Point defects in crystals that contain indium: calculated change in volume per atom and substitution energy

The following table contains calculated change in volume per atom and substitution energy for 16 point defects in crystals that contain indium. All calculations used SevenNet-l3i5+D3(BJ) and were run in SevenNet.

```
crystal      crystal structure                      defect  change in volume (%)  substitution energy (eV)
ScInO3                     R3c  Ti-doped, cell of 40 atoms                 -1.20                      -3.3
ScIn3N4                   P3m1   O-doped, cell of 32 atoms                  0.13                      -3.0
Ga3InAs4                   R3m   P-doped, cell of 48 atoms                 -0.62                      -0.1
Ga3InTeSe3                P3m1  Cl-doped, cell of 32 atoms                  1.02                      -0.1
GaInAs2                  P-4m2  Ti-doped, cell of 32 atoms                 -0.06                       0.0
Ga2InN3                 P6_3mc  Mg-doped, cell of 36 atoms                  0.72                       0.0
Al2Ga2InSb5                R3m  Ge-doped, cell of 40 atoms                 -1.13                       0.1
Ga2In2Se3S                P3m1  Zn-doped, cell of 32 atoms                  0.18                       0.4
InSe                  P6_3/mmc  Cd-doped, cell of 32 atoms                  0.25                       0.5
ScGaIn2O6                   R3  Sn-doped, cell of 40 atoms                  0.23                       0.5
CuInS2                   P-4m2  Br-doped, cell of 32 atoms                  2.00                       0.6
Ga3InSe2S2                P3m1  Sb-doped, cell of 32 atoms                  0.62                       1.6
Ga4InN5                    I-4   C-doped, cell of 30 atoms                  0.46                       2.7
Al2Ga3InN6                P3m1  Hg-doped, cell of 48 atoms                  1.60                       4.3
GaInO3                     R32   N-doped, cell of 40 atoms                  0.62                       4.4
LiInO2                    R-3m  As-doped, cell of 28 atoms                  7.04                       4.5
```

As-doped LiInO2 shows the largest change in volume per atom of all entries, 7.04 %. At the other end of the range lies Ti-doped ScInO3, with -1.20 %. There is a broad tendency for the change in volume per atom to increase with the substitution energy: entries with a higher substitution energy mostly show a larger change in volume per atom. Sn-doped ScGaIn2O6 and Cl-doped Ga3InTeSe3 depart from this trend: Sn-doped ScGaIn2O6 has the higher substitution energy (0.5 eV against -0.1 eV), yet its change in volume per atom is smaller (0.23 % against 1.02 %).

The defect energies correspond to neutral defects, referenced to the pure elements for any atoms added or removed.